## Young's modulus and Poisson's ratio of crystals that contain tellurium

Calculations with PBEsol in GPAW 26.7.0 gave the Young's modulus and Poisson's ratio of 10 crystals that contain tellurium shown in the table.

<table>
<tr><th>crystal</th><th>structure</th><th>Young's modulus (GPa)</th><th>Poisson's ratio</th></tr>
<tr><td>CdHg3Te4</td><td>P-43m</td><td>37.79</td><td>0.35</td></tr>
<tr><td>Hg4TeSe3</td><td>Pmm2</td><td>37.99</td><td>0.37</td></tr>
<tr><td>CdTe</td><td>P6_422</td><td>47.60</td><td>0.33</td></tr>
<tr><td>GaCuHg2Te4</td><td>I-4</td><td>50.55</td><td>0.33</td></tr>
<tr><td>GaAuTe2</td><td>I-42d</td><td>54.96</td><td>0.34</td></tr>
<tr><td>GaTe</td><td>rock salt</td><td>61.85</td><td>0.32</td></tr>
<tr><td>Cu4SiGeTe6</td><td>Cm</td><td>63.79</td><td>0.32</td></tr>
<tr><td>Zn2TeSe</td><td>Pmc2_1</td><td>67.06</td><td>0.31</td></tr>
<tr><td>Pb4Te3Se</td><td>P4/mmm</td><td>69.88</td><td>0.25</td></tr>
<tr><td>Be4Te3Se</td><td>P-4m2</td><td>105.27</td><td>0.23</td></tr>
</table>

Young's modulus and Poisson's ratio tend to move in opposite directions across the table. One exception: Young's modulus is 54.96 GPa for GaAuTe2 and 47.60 GPa for CdTe, while Poisson's ratio is 0.34 for GaAuTe2 and 0.33 for CdTe, so the Poisson's ratio of GaAuTe2 is higher despite its higher Young's modulus. Of all entries, Be4Te3Se has the highest Young's modulus, at 105.27 GPa, and CdHg3Te4 the lowest, at 37.79 GPa. For the 3 entries that contain mercury, the mean Young's modulus is 42.11 GPa. It is 67.20 GPa for all other entries.